Calculated work function and density of states near the Fermi level for 11 films that contain nickel are tabulated here. Method: LDA, program: SIESTA 5.4.2. Relaxation was done separately, with r2SCAN, ahead of these calculations.

| crystal | crystal structure | film | work function (eV) | DOS within 0.2 eV of the Fermi level (states/eV per atom) |
|---|---|---|---|---|
| Ni4Pd(001) | C2/m | 10.6 Å | 4.44 | 1.877 |
| Sc5NiAg4(110) | P4/mmm | 4.6 Å | 3.08 | 1.061 |
| KNi2Se2(101) | I4/mmm | 7.4 Å | 3.84 | 1.051 |
| InNiAg(11-20) | P3m1 | 4.4 Å | 4.53 | 0.664 |
| CoNiSiGe(110) | Pmm2 | 8.9 Å | 4.86 | 0.617 |
| ZnNi(110) | P4/mmm | 3.8 Å | 4.45 | 0.564 |
| AlNiCu(110) | I4mm | 8.2 Å | 4.95 | 0.499 |
| Ni2SiGe(001) | P2_1/m | 5.7 Å | 4.48 | 0.485 |
| Ni2Si(111) | antifluorite | 12.1 Å | 4.58 | 0.479 |
| NiCu5(100) | C2/m | 11.3 Å | 4.61 | 0.467 |
| NiIrSiGe(110) | Pmm2 | 6.8 Å | 4.81 | 0.442 |

As a rule, though not without exceptions, a crystal with a larger work function has a lower density of states near the Fermi level. CoNiSiGe(110) and Ni2SiGe(001) run against this: CoNiSiGe(110) has the larger work function (4.86 eV against 4.48 eV), yet its density of states near the Fermi level is higher, 0.617 states/eV per atom against 0.485 states/eV per atom. AlNiCu(110) against NiCu5(100) breaks the tendency too. The work function of AlNiCu(110) is larger (4.95 eV vs. 4.61 eV), but its density of states near the Fermi level, 0.499 states/eV per atom, is higher than the 0.467 states/eV per atom of NiCu5(100).